Results for crystals of space group Pm-3n that contain gold: volume per atom and density

The table lists the volume per atom and density of 8 crystals of space group Pm-3n that contain gold, calculated with PBE in VASP. Unlike the other columns, the mean atomic mass comes directly from the formula, not from the calculations.

```
crystal  volume per atom (Å³)  mean atomic mass (u)  density (g/cm³)
V3Au                   14.438                    87             10.1
Ga3Au                  18.830                   102              9.0
Zr3Au                  21.054                   118              9.3
Nb3Au                  17.894                   119             11.0
In3Au                  24.799                   135              9.1
Ta3Au                  17.974                   185             17.1
AuHg3                  23.186                   200             14.3
Tl3Au                  28.077                   203             12.0
```

The volume per atom ranges from 14.438 Å³ for V3Au to 28.077 Å³ for Tl3Au. Most crystals with a larger volume per atom also show a higher mean atomic mass, although the pattern is not strict. Ga3Au has a larger volume per atom than Nb3Au (18.830 Å³ against 17.894 Å³), yet its mean atomic mass is lower: 102 u against 119 u. The tendency also fails for Zr3Au relative to Ta3Au: despite a larger volume per atom (21.054 Å³ against 17.974 Å³), Zr3Au shows a lower mean atomic mass, namely 118 u against 185 u. With 17.894 Å³ and 17.974 Å³, the volume per atom of Nb3Au and Ta3Au is almost equal. Their mean atomic mass differs clearly, 119 u for Nb3Au and 185 u for Ta3Au.